We begin with a table of 9 films that contain oxygen. It shows the maximum atomic spin moment and ionisation energy of each crystal, calculated in SIESTA with PBE. It should be mentioned that the crystal structures were taken from an earlier relaxation with PBEsol.

\begin{tabular}{lrrrr}
\hline
crystal & crystal structure & film & max. spin moment of an atom (μB) & ionisation energy (eV) \\
\hline
Ti3O5(001) & Cmcm & 5.0 Å & 0.0 & 4.587 \\
TiNbO4(010) & Pnc2 & 9.3 Å & 0.0 & 4.580 \\
Na2LiNi3O6(001) & P-1 & 6.2 Å & 0.7 & 3.167 \\
TiVO4(010) & Pc & 4.6 Å & 0.9 & 4.998 \\
MgNiO2(11-20) & R-3m & 4.5 Å & 1.2 & 3.598 \\
NbVO4(010) & P2\_1/c & 4.7 Å & 1.7 & 5.036 \\
VCrO4(110) & Cmcm & 4.6 Å & 2.6 & 6.578 \\
TaCrO4(010) & Cmmm & 6.6 Å & 2.8 & 4.949 \\
MnWO4(001) & P2/c & 10.0 Å & 4.5 & 5.120 \\
\hline
\end{tabular}

In most cases, a crystal whose ionisation energy is higher also has a maximum atomic spin moment that is larger. The tendency does not hold for every pair. Compare Ti3O5(001) and MgNiO2(11-20): Ti3O5(001) has the higher ionisation energy (4.587 eV against 3.598 eV), while its maximum atomic spin moment is smaller (0.0 μB against 1.2 μB).

One more exception can be observed. Here NbVO4(010) shows a higher ionisation energy than TaCrO4(010), with 5.036 eV against 4.949 eV, while the maximum atomic spin moment of NbVO4(010) (1.7 μB) is smaller than that of TaCrO4(010) (2.8 μB). A similar ionisation energy does not imply a similar maximum atomic spin moment, as NbVO4(010) (5.036 eV, 1.7 μB) and MnWO4(001) (5.120 eV, 4.5 μB) show. If we separate the 3 crystals that contain titanium from the rest, we find an average maximum atomic spin moment of 0.3 μB for this group and 2.2 μB for the remaining crystals.